Computed maximum gap near the Fermi level and change in volume per atom for point defects in crystals that contain barium

The following table presents calculated values of the maximum gap near the Fermi level and change in volume per atom for 11 point defects in crystals that contain barium. The calculations were performed in the unnamed code with r2SCAN+rVV10.

```
crystal       crystal structure                      defect  max. gap near the Fermi level (eV)  change in volume (%)
Ba2MgAs2                 Cmc2_1  Sr-doped, cell of 30 atoms                               1.185                  -1.0
Ba4Zr3O10                I4/mmm  Cs-doped, cell of 34 atoms                               3.503                   1.3
BaCaTi2O6                  Amm2  Sr-doped, cell of 40 atoms                               2.526                  -2.0
BaScCuSe3                  Cmcm                    16.7% Pb                               0.879                   3.6
BaSnO3         cubic perovskite  Fe-doped, cell of 40 atoms                               1.257                  -1.5
Ba3P4                      Fdd2  La-doped, cell of 28 atoms                               0.554                  -2.0
BaCuSi2P3                P2_1/m  Pb-doped, cell of 28 atoms                               0.571                   3.8
BaNiO2                     Cmcm  Fe-doped, cell of 32 atoms                               0.347                   0.3
BaCd2P2                   P-3m1   S-doped, cell of 30 atoms                               0.963                   0.4
BaSr2MgGe2O8              P-3m1   N-doped, cell of 28 atoms                               3.386                   0.6
BaTiO3                     Amm2                    12.5% Lu                               2.543                  -2.2
```

Of the crystals in the table, Cs-doped Ba4Zr3O10 has the largest maximum gap near the Fermi level (3.503 eV) and Fe-doped BaNiO2 the smallest (0.347 eV). The change in volume per atom does not appear to follow the maximum gap near the Fermi level in any consistent way across this set of crystals. A mean maximum gap near the Fermi level of 2.260 eV is found for the 6 crystals that contain oxygen, compared with 0.830 eV for the rest of the table.